We calculated the density of states near the Fermi level and substitution energy of 10 point defects in crystals that contain aluminium with PBEsol, using CP2K, and the results are collected in the table.

| crystal | crystal structure | defect | DOS within 0.4 eV of the Fermi level (states/eV per atom) | substitution energy (eV) |
|---|---|---|---|---|
| Al4CuRu | R-3m | Si-doped, cell of 24 atoms | 0.36 | -0.2 |
| NbAl5 | R-3c | Si-doped, cell of 36 atoms | 0.27 | -0.1 |
| Al4Ag | P-6m2 | Si-doped, cell of 40 atoms | 0.37 | 0.3 |
| AlMoB | Cmcm | Zn-doped, cell of 30 atoms | 0.22 | 0.4 |
| LuAl2 | cubic Laves | Ca-doped, cell of 24 atoms | 0.49 | 0.7 |
| Ti3Al8W | Amm2 | V-doped, cell of 36 atoms | 0.52 | 0.8 |
| Al7Cu | P2/m | Sn-doped, cell of 32 atoms | 0.39 | 0.9 |
| AlBSb2 | R3m | Pb-doped, cell of 28 atoms | 0.19 | 1.6 |
| Al6CoCu2Ag | P3m1 | Mg-doped, cell of 30 atoms | 0.25 | 2.1 |
| TiTaAl6 | Cmmm | Mg-doped, cell of 32 atoms | 0.30 | 2.2 |

We see no systematic link between the density of states near the Fermi level and the substitution energy among these crystals. No crystal in the table exceeds V-doped Ti3Al8W in density of states near the Fermi level, which reaches 0.52 states/eV per atom there, and none falls below Pb-doped AlBSb2, at 0.19 states/eV per atom. The defects are neutral, and their energies refer to atoms exchanged with the pure elements.